For 12 crystals that contain hydrogen, the band gap and maximum atomic spin moment were calculated with HSE06, using VASP, and are given below. Structural relaxation had been done beforehand with PBE. The column of mean atomic mass was derived from the formulas alone.

| crystal | mean atomic mass (u) | band gap (eV) | max. spin moment of an atom (μB) |
|---|---|---|---|
| NdHS (P4/nmm) | 59.10 | 0.5 | 2.8 |
| LiTiPbH6 (F-43m) | 29.78 | 0.0 | 0.3 |
| PrH3O3 (P6_3/m) | 27.42 | 4.6 | 1.9 |
| CoH4BrClO2 (Cm) | 23.37 | 4.1 | 2.7 |
| NiH4BrClO2 (Cm) | 23.34 | 3.7 | 1.7 |
| BaLiTiH6 (F-43m) | 22.02 | 0.0 | 0.8 |
| NiPdH4S2O10 (P-1) | 21.85 | 3.2 | 1.8 |
| NiH2SO5 (C2/c) | 19.20 | 5.3 | 1.8 |
| KVH3 (cubic perovskite) | 18.61 | 4.2 | 2.7 |
| MnH4Cl2O2 (C2/m) | 17.99 | 5.0 | 4.6 |
| SrLiTiH6 (F-43m) | 16.50 | 0.0 | 0.8 |
| CaLiTiH6 (F-43m) | 11.21 | 0.0 | 0.7 |

The maximum atomic spin moment ranged from 0.3 μB for LiTiPbH6 to 4.6 μB for MnH4Cl2O2. The band gap tended to follow the maximum atomic spin moment. Crystals whose maximum atomic spin moment was larger generally showed a larger band gap. NdHS and NiH2SO5 went against this. With a maximum atomic spin moment of 2.8 μB, NdHS exceeded NiH2SO5, at 1.8 μB, yet the band gap of NdHS was 0.5 eV and thus smaller than the 5.3 eV of NiH2SO5. Splitting the table into the 4 crystals that contain lithium and the rest gave mean maximum atomic spin moments of 0.7 μB and 2.5 μB.